Calculated minimum direct gaps of crystals of three elements

For 17 crystals of three elements, the table gives the minimum direct gaps as we calculate them with WC, using FLEUR. The crystal structures come from an earlier relaxation with r2SCAN. We add the mean atomic mass from the formula. It is not a result of the calculations.

| crystal | minimum direct gap (eV) | mean atomic mass (u) |
|---|---|---|
| LaScO3 (R-3c) | 4.0 | 46 |
| Sc3C2F (P-3m1) | 0.4 | 30 |
| Al2CS (P-4m2) | 1.3 | 25 |
| TaClO2 (P4/mmm) | 2.1 | 62 |
| AlCuS2 (P6_3/mmc) | 1.5 | 39 |
| IrSbTe (P2_13) | 1.1 | 147 |
| Zr2TiO6 (I4/mmm) | 1.5 | 36 |
| MgCdS2 (P-3m1) | 1.3 | 50 |
| Li3BrO (Pm-3m) | 4.3 | 23 |
| CsPbCl3 (cubic perovskite) | 2.0 | 89 |
| SrClF (P4/nmm) | 5.8 | 47 |
| SrZn2N2 (P-3m1) | 0.5 | 49 |
| HfTiO4 (P-4m2) | 2.4 | 48 |
| HfSnO4 (P4/mmm) | 0.9 | 60 |
| NaGaSe2 (R-3m) | 0.9 | 63 |
| CaZn2O3 (I-4m2) | 1.5 | 36 |
| LiTaS2 (P6_3/mmc) | 0.7 | 63 |

In this table, minimum direct gap and mean atomic mass show no clear relation.